Effective electron mass and band gap for a set of crystals of space group R-3m

The table lists the effective electron mass and band gap of 8 crystals of space group R-3m, calculated with PBEsol in ABINIT 10.8.3.

| crystal | electron mass (mₑ) | band gap (eV) |
|---|---|---|
| CaPbF4 | 0.579 | 4.515 |
| CuScO2 | 0.647 | 2.187 |
| KLuS2 | 0.495 | 2.108 |
| AlCuO2 | 0.682 | 1.927 |
| CsLuS2 | 0.428 | 1.858 |
| CaPbTe2 | 0.183 | 1.399 |
| AlIn3N4 | 0.119 | 0.812 |
| LiSbTe2 | 0.147 | 0.679 |

Across the table, the effective electron mass spans from 0.119 mₑ for AlIn3N4 up to 0.682 mₑ for AlCuO2. In most cases, the crystals with the larger effective electron mass also have the larger band gap. AlCuO2 and CaPbF4 run against this tendency. AlCuO2 has the larger effective electron mass of the two (0.682 mₑ against 0.579 mₑ), yet its band gap is smaller (1.927 eV against 4.515 eV).